## Table of maximum atomic spin moment and degree of spin polarisation near the Fermi level for a set of crystals that contain vanadium

The table below lists the maximum atomic spin moment and degree of spin polarisation near the Fermi level of 7 crystals that contain vanadium, as calculated with RPBE in GPAW 26.7.0. Prior to these calculations, the crystal structures had been relaxed with PBEsol. Unlike the other columns, the mean atomic mass was not calculated but derived from the formula.

| crystal | structure | max. spin moment of an atom (μB) | degree of spin polarisation (%) | mean atomic mass (u) |
|---|---|---|---|---|
| VCuTeSe | Pmm2 | 2.0 | 99.98 | 80.3 |
| VCuSeS | Pmm2 | 1.9 | 99.98 | 56.4 |
| VAgTe2 | R-3m | 2.0 | 90.90 | 103.5 |
| VGe3 | Pm-3n | 1.4 | 34.45 | 67.2 |
| TaVSe5 | I4mm | 0.5 | 14.31 | 89.5 |
| ZrVCN | P3m1 | 0.2 | 6.79 | 42.0 |
| Hf2TiVN4 | Cmmm | 1.4 | 6.27 | 64.0 |

The table shows a tendency for degree of spin polarisation near the Fermi level and maximum atomic spin moment to increase together, though not without exceptions. VCuSeS and VAgTe2 form an exception: the higher degree of spin polarisation near the Fermi level belongs to VCuSeS (99.98 %, compared with 90.90 %), whereas its maximum atomic spin moment (1.9 μB) is smaller than that of VAgTe2 (2.0 μB).